**Calculated band gaps for crystals of space group R3m**

For 7 crystals of space group R3m, the band gaps were calculated with G0W0@PBE using VASP. The values are given below. Geometries were taken from a previous relaxation with LDA. Unlike the other columns, the mean atomic mass is taken from the formula rather than from the calculations.

| crystal | band gap (eV) | mean atomic mass (u) |
|---|---|---|
| Sc2CS | 1.278 | 33 |
| Al2AsP | 2.028 | 40 |
| Ga2CS | 1.435 | 46 |
| Be3CdSe3S | 3.596 | 51 |
| Al3In2As5 | 1.518 | 69 |
| Zn3CdSe3S | 2.178 | 72 |
| GaIn3SbP3 | 0.555 | 79 |

Within this table, band gap cannot be predicted from mean atomic mass in any evident way. The largest band gap in the table is found for Be3CdSe3S (3.596 eV), and the smallest band gap for GaIn3SbP3 (0.555 eV).